The table below lists the band gaps of 7 crystals of space group I4/mcm, as calculated with vdW-DF-cx in SIESTA. The structures used here were relaxed beforehand with PBE, a separate method from the one used for the properties. No calculation is needed for the mean atomic mass, since it follows from the formula alone.

<table>
<tr><th>crystal</th><th>mean atomic mass (u)</th><th>band gap (eV)</th></tr>
<tr><td>YAlO3</td><td>32.78</td><td>3.655</td></tr>
<tr><td>CaZrO3</td><td>35.86</td><td>3.648</td></tr>
<tr><td>AlInO3</td><td>37.96</td><td>0.700</td></tr>
<tr><td>CaMnO3</td><td>28.60</td><td>0.434</td></tr>
<tr><td>SrPbO3</td><td>68.56</td><td>0.163</td></tr>
<tr><td>SrRuO3</td><td>47.34</td><td>0.000</td></tr>
<tr><td>CaMnSe3</td><td>66.39</td><td>0.000</td></tr>
</table>

The two properties tend to move in opposite directions: where the band gap is larger, the mean atomic mass is usually lower. The tendency does not hold for CaZrO3 and CaMnO3. Here the crystal with the larger band gap is CaZrO3 (3.648 eV against 0.434 eV), but the mean atomic mass of CaZrO3 (35.86 u) is higher than that of CaMnO3 (28.60 u).